The elastic constant C11 and formation energy of crystals that contain sodium

Here are 12 crystals that contain sodium with their elastic constant C11 and formation energy. Every value comes from a SevenNet-l3i5 calculation run in SevenNet. Calculations like these cannot tell us whether all of these crystals can actually be made, and some of them exist only on paper.

| crystal | structure | C11 (GPa) | formation energy (eV/atom) |
|---|---|---|---|
| NaTaAs2 | R-3m | 72 | −0.4515 |
| Na3Sc3Ga2N6 | P-6 | 111 | −0.5773 |
| Na3AsSe3 | R3c | 30 | −0.8144 |
| Na2PbO2 | I4/mmm | 60 | −0.9657 |
| Na4ZnTe2Cl2 | I4/mmm | 55 | −1.0771 |
| NaLiSe | half-Heusler | 50 | −1.1179 |
| Na2SnPbO4 | P-6m2 | 84 | −1.3341 |
| NaYGe2O6 | P4/mmm | 296 | −2.0675 |
| Na2TaSbO6 | R-3 | 264 | −2.1186 |
| KNaNb2O6 | R3 | 185 | −2.4229 |
| Na2TaNbO6 | Fm-3m | 414 | −2.5136 |
| Na2TaNbO6 | R3 | 198 | −2.5323 |

Of all the crystals here, NaTaAs2 has the highest formation energy (−0.4515 eV/atom) and Na2TaNbO6 (R3) the lowest (−2.5323 eV/atom). The formation energy generally moves against the elastic constant C11. Crystals with a higher elastic constant C11 mostly show a lower formation energy, even if not all of them do. Na3Sc3Ga2N6 and NaLiSe go against this trend. Na3Sc3Ga2N6 has the higher elastic constant C11 (111 GPa against 50 GPa), yet its formation energy is higher, at −0.5773 eV/atom against −1.1179 eV/atom. Averaged over the 3 crystals that contain niobium, the formation energy is −2.4896 eV/atom. Averaged over all the others, it is −1.1693 eV/atom.